Computed elastic constant C11, Fermi velocity and heat capacity at 300 K for a set of crystals with the Heusler structure

Here we look at 10 crystals with the Heusler structure. Their elastic constant C11, Fermi velocity and heat capacity at 300 K, as listed below, are results of calculations with PBEsol, performed in VASP.

```
crystal,C11 (GPa),mean Fermi velocity (×10⁵ m/s),isobaric heat capacity at 300 K (J/(K·mol of atoms))
Zn2AgAu,138,14.3,26
ScPd2Sn,160,4.9,25
ScInNi2,184,4.9,25
ScGaNi2,193,4.8,24
ScAlPd2,181,6.4,24
ZrAlCu2,186,7.2,24
ScAlNi2,205,5.0,24
VInFe2,336,1.5,24
LiGa2Rh,141,8.3,23
LiAlCu2,121,11.0,23
```

Of the crystals in the table, VInFe2 has the highest elastic constant C11, 336 GPa, and LiAlCu2 has the lowest, 121 GPa. There is a general tendency for the Fermi velocity to be lower where the elastic constant C11 is higher. Not every crystal fits this picture. For ZrAlCu2 the elastic constant C11 is 186 GPa, which is higher than the 160 GPa of ScPd2Sn, but for ScPd2Sn the Fermi velocity is 4.9 ×10⁵ m/s, and that of ZrAlCu2, 7.2 ×10⁵ m/s, is higher. In the series ScAlNi2 205 GPa, ScGaNi2 193 GPa, ScInNi2 184 GPa, a single element is replaced by the next one down its group, and each replacement lowers the elastic constant C11.